Results for films with (101) faces: electron affinity and band gap

For each of 12 films with (101) faces, the workflow calculated the electron affinity and band gap with PBEsol, using Quantum ESPRESSO. The results are collected in the following table.

| crystal | crystal structure | film | electron affinity (eV) | band gap (eV) |
|---|---|---|---|---|
| HfO2(101) | P4_2/nmc | 8.8 Å | 2.50 | 4.316 |
| Sc2BiBrO4(101) | P4/mmm | 3.6 Å | 3.44 | 2.396 |
| Cu2HgI4(101) | I-42m | 16.2 Å | 4.30 | 0.863 |
| Sc2BiSeBrO3(101) | – | 7 Å, Se at the surface | 3.71 | 2.577 |
| BeO(101) | P4_2/mnm | 11.6 Å | 1.66 | 5.594 |
| In2CdSe4(101) | I-42m | 10.4 Å | 4.70 | 1.007 |
| KInTe2(101) | I4/mcm | 8.3 Å | 3.44 | 1.276 |
| SrCu2S2(101) | I4/mmm | 10.7 Å | 3.80 | 0.677 |
| Sr3Al2O6(101) | I4/mmm | 11.0 Å | 2.19 | 2.309 |
| SnO2(101) | rutile | 8.0 Å | 6.47 | 0.793 |
| Hf2N2O(101) | I4/mmm | 11.2 Å | 2.69 | 2.363 |
| Ge3Se2O4(101) | – | 7 Å, Se at the surface | 4.62 | 0.661 |

Of the crystals in the table, BeO(101) has the largest band gap, at 5.594 eV, and Ge3Se2O4(101) the smallest band gap, at 0.661 eV. For most pairs of crystals in the table, the one whose electron affinity is larger has the smaller band gap. The tendency does not hold for Sc2BiSeBrO3(101) and Sr3Al2O6(101). Here the crystal with the larger electron affinity is Sc2BiSeBrO3(101) (3.71 eV against 2.19 eV), but the band gap of Sc2BiSeBrO3(101) (2.577 eV) is larger than that of Sr3Al2O6(101) (2.309 eV). Averaged over the 8 crystals that contain oxygen, the band gap is 2.626 eV. For the rest of the table the mean is 0.956 eV.